# Computed minimum direct gap, electron affinity and ionisation energy of films with (11-20) faces

This data set holds 8 films with (11-20) faces with their minimum direct gap, electron affinity and ionisation energy, all calculated with PBEsol using Quantum ESPRESSO. The crystal structures had been relaxed with PBE before these calculations.

| crystal | crystal structure | film | minimum direct gap (eV) | electron affinity (eV) | ionisation energy (eV) |
|---|---|---|---|---|---|
| Si3Sn(11-20) | P3m1 | 8.1 Å, H-capped | 1.84 | 3.315 | 4.760 |
| AlBN2(11-20) | P3m1 | 7.1 Å | 2.13 | 2.915 | 5.017 |
| Li3LaSeC(11-20) | P3m1 | 4.0 Å | 0.64 | 2.449 | 2.975 |
| CdZnS2(11-20) | P3m1 | 8.0 Å | 2.02 | 4.136 | 6.159 |
| SiGe(11-20) | wurtzite | 11.9 Å, H-capped | 1.39 | 3.387 | 4.477 |
| Al2AsP(11-20) | R3m | 17.9 Å | 1.40 | 4.511 | 5.448 |
| BN(11-20) | wurtzite | 6.4 Å | 3.95 | 2.982 | 6.529 |
| MgZnO2(11-20) | R3m | 8.2 Å | 1.81 | 3.808 | 5.600 |

- The minimum direct gap was largest for BN(11-20) and smallest for Li3LaSeC(11-20), with values of 3.95 eV and 0.64 eV.
- Where the ionisation energy was higher, the minimum direct gap was mostly larger too.
- Not every pair followed it. Al2AsP(11-20) had a higher ionisation energy than Si3Sn(11-20) (5.448 eV against 4.760 eV), but a minimum direct gap of 1.40 eV, which was smaller than the 1.84 eV of Si3Sn(11-20).
- Another exception was found for MgZnO2(11-20), which had a higher ionisation energy than AlBN2(11-20) (5.600 eV and 5.017 eV) but a minimum direct gap that was smaller (1.81 eV and 2.13 eV).